**Calculated transverse speed of sound, bulk modulus and shear modulus of crystals of space group Fd-3m**

In this section we turn to 19 crystals of space group Fd-3m, whose transverse speed of sound, bulk modulus and shear modulus were calculated with PET-OMat-S using UPET 0.3.1 and are set out in the table below.

<table>
<tr><th>crystal</th><th>transverse speed of sound (km/s)</th><th>bulk modulus (GPa)</th><th>shear modulus (GPa)</th></tr>
<tr><td>LiSbTe2</td><td>1.795</td><td>33.5</td><td>17.82</td></tr>
<tr><td>NaBiSe2</td><td>1.895</td><td>36.3</td><td>21.13</td></tr>
<tr><td>Pd</td><td>2.302</td><td>150.9</td><td>57.90</td></tr>
<tr><td>KOs2S6</td><td>2.433</td><td>53.4</td><td>27.08</td></tr>
<tr><td>RbOs2S6</td><td>2.459</td><td>57.1</td><td>29.44</td></tr>
<tr><td>Rh</td><td>2.517</td><td>214.0</td><td>72.03</td></tr>
<tr><td>CoCu</td><td>2.804</td><td>169.1</td><td>70.74</td></tr>
<tr><td>Zn2Re2O7</td><td>2.863</td><td>150.6</td><td>63.87</td></tr>
<tr><td>Co</td><td>3.006</td><td>172.9</td><td>77.56</td></tr>
<tr><td>Ni</td><td>3.009</td><td>182.7</td><td>77.87</td></tr>
<tr><td>FeRu</td><td>3.154</td><td>140.5</td><td>100.44</td></tr>
<tr><td>CsAlO2</td><td>3.155</td><td>86.6</td><td>45.93</td></tr>
<tr><td>RbRe2O6</td><td>3.374</td><td>122.4</td><td>76.06</td></tr>
<tr><td>La2V2O7</td><td>3.405</td><td>168.2</td><td>66.50</td></tr>
<tr><td>Sn3N4</td><td>3.628</td><td>154.0</td><td>94.45</td></tr>
<tr><td>Zr3N4</td><td>3.737</td><td>194.0</td><td>79.57</td></tr>
<tr><td>NbCrN2</td><td>3.893</td><td>299.8</td><td>110.15</td></tr>
<tr><td>Ge3N4</td><td>5.008</td><td>209.6</td><td>159.18</td></tr>
<tr><td>Si3N4</td><td>7.942</td><td>302.2</td><td>248.86</td></tr>
</table>

Comparing the bulk modulus with the shear modulus, one finds that the two mostly rise together, a higher bulk modulus going with a higher shear modulus in most of the table. The tendency does not hold everywhere. Compared with FeRu, Rh has the higher bulk modulus (214.0 GPa against 140.5 GPa) but a shear modulus that is lower, 72.03 GPa against 100.44 GPa. NbCrN2, with a bulk modulus of 299.8 GPa, and Si3N4, with 302.2 GPa, are hardly to be told apart by this measure, but their shear moduli, 110.15 GPa and 248.86 GPa, are clearly different. Where a single element is replaced by the next one down its group, the bulk modulus falls each time, as the series Si3N4 302.2 GPa, Ge3N4 209.6 GPa, Sn3N4 154.0 GPa shows.